## Calculated elastic constant C13 and lattice parameter a of crystals of space group P4/nmm

The following table holds calculated elastic constant C13 and lattice parameter a for 8 crystals of space group P4/nmm. The calculations used AM05 and were run in SIESTA.

| crystal | C13 (GPa) | a (Å) |
|---|---|---|
| NaMgBi | 11.7 | 4.71 |
| NaMgSb | 14.9 | 4.63 |
| BaClF | 36.5 | 4.41 |
| SnClF | 40.8 | 4.02 |
| CaClF | 43.3 | 3.88 |
| PbClF | 44.8 | 4.12 |
| SrGeN2 | 55.7 | 3.81 |
| MoSiAs | 118.2 | 3.44 |

On the whole, a larger lattice parameter a goes with a lower elastic constant C13. The tendency does not hold for PbClF and SnClF. Although PbClF has a larger lattice parameter a (4.12 Å, compared with 4.02 Å), its elastic constant C13 is higher: 44.8 GPa against 40.8 GPa.